The following table gives calculated values for the defect formation energy and maximum shift of a host atom of 16 point defects in crystals that contain germanium. All values come from MACE-MPA-0 calculations performed in MACE 0.3.16.

| crystal | crystal structure | defect | defect formation energy (eV) | max. shift of a host atom (Å) |
|---|---|---|---|---|
| TaSi5Ge6 | P-4m2 | Ta interstitial, cell of 25 atoms | -0.297 | 0.149 |
| GeSnTeSe | R3m | Te-on-Sn antisite, cell of 28 atoms | 1.239 | 0.216 |
| GeSn3O8 | Cmmm | O vacancy (site 1 of 3), cell of 47 atoms | 4.373 | 0.057 |
| GeTe | Cm | Te vacancy, −1.6% biaxial strain in the (10-10) plane, cell of 31 atoms | 1.732 | 0.612 |
| YNbGe2O8 | I-4 | O interstitial, cell of 25 atoms | 1.756 | 0.562 |
| Si8Ge3Sn | P3m1 | Ge vacancy (site 2 of 3), cell of 35 atoms | 2.724 | 0.340 |
| Si4Ge3C | P-42m | Ge vacancy (site 2 of 2), −3% biaxial strain in the (001) plane, cell of 31 atoms | 0.641 | 0.684 |
| SiGe3Sn2N8 | Pm | Ge vacancy (site 3 of 3), cell of 27 atoms | 8.298 | 0.273 |
| Mo3Si5Ge | Fmm2 | Mo vacancy (next to 1 Ge and 9 Si), cell of 26 atoms | 3.119 | 0.034 |
| MgGeN2 | P3m1 | N vacancy (next to 3 Ge and 1 Mg), cell of 35 atoms | 1.720 | 0.101 |
| Si9Ge3N16 | P1 | Ge-on-Si antisite (site 4 of 9), cell of 28 atoms | 2.547 | 0.090 |
| Si2Ge3Sn | P3m1 | Sn-on-Ge antisite (next to 1 Si and 3 Sn), cell of 24 atoms | 0.465 | 0.145 |
| Si2GeN4 | Pm | Si vacancy (site 1 of 4), cell of 27 atoms | 11.463 | 0.179 |
| Si2Ge3C3 | P3m1 | C vacancy (site 1 of 3), cell of 31 atoms | 0.655 | 0.316 |
| GeSb2Te3S | – | Sb-on-S antisite, sheet, cell of 28 atoms | 0.922 | 0.321 |
| Si3Ge5 | P3m1 | Si vacancy (site 2 of 3), cell of 31 atoms | 1.923 | 0.479 |

The maximum shift of a host atom is largest for the Ge vacancy in Si4Ge3C, with 0.684 Å, and smallest for the Mo vacancy in Mo3Si5Ge, with 0.034 Å. The maximum shift of a host atom and the defect formation energy show no evident connection across these crystals.

Only neutral defects are treated, and the energies assume that atoms are exchanged with the pure elements.